## Values of densities of states near the Fermi level in crystals of space group Cmm2

For 8 crystals of space group Cmm2 I have put together the densities of states near the Fermi level below. None of these numbers are measured. They come from LDA calculations run in GPAW. Before these calculations, the structures were relaxed with r2SCAN, which is a different method from the one used for the values here. The mean atomic mass is not a result of the calculations. It follows directly from the formula.

<table>
<tr><th>crystal</th><th>DOS within 0.2 eV of the Fermi level (states/eV per atom)</th><th>mean atomic mass (u)</th></tr>
<tr><td>Nb5W3</td><td>0.90</td><td>127.0</td></tr>
<tr><td>Ta5W3</td><td>0.88</td><td>182.0</td></tr>
<tr><td>Cr5W3</td><td>0.73</td><td>101.4</td></tr>
<tr><td>NbMo</td><td>0.68</td><td>94.4</td></tr>
<tr><td>W3Mo5</td><td>0.61</td><td>128.9</td></tr>
<tr><td>Si3Ge2PbC2</td><td>0.28</td><td>57.6</td></tr>
<tr><td>Si3Ge2SnC2</td><td>0.21</td><td>46.5</td></tr>
<tr><td>Si5Sn2Pb</td><td>0.08</td><td>73.1</td></tr>
</table>

There is a tendency for a higher density of states near the Fermi level to go with a higher mean atomic mass. It is a tendency, not a strict rule. An example that does not fit is Cr5W3, whose density of states near the Fermi level of 0.73 states/eV per atom is higher than the 0.61 states/eV per atom of W3Mo5, while its mean atomic mass, at 101.4 u, is lower than the 128.9 u of W3Mo5.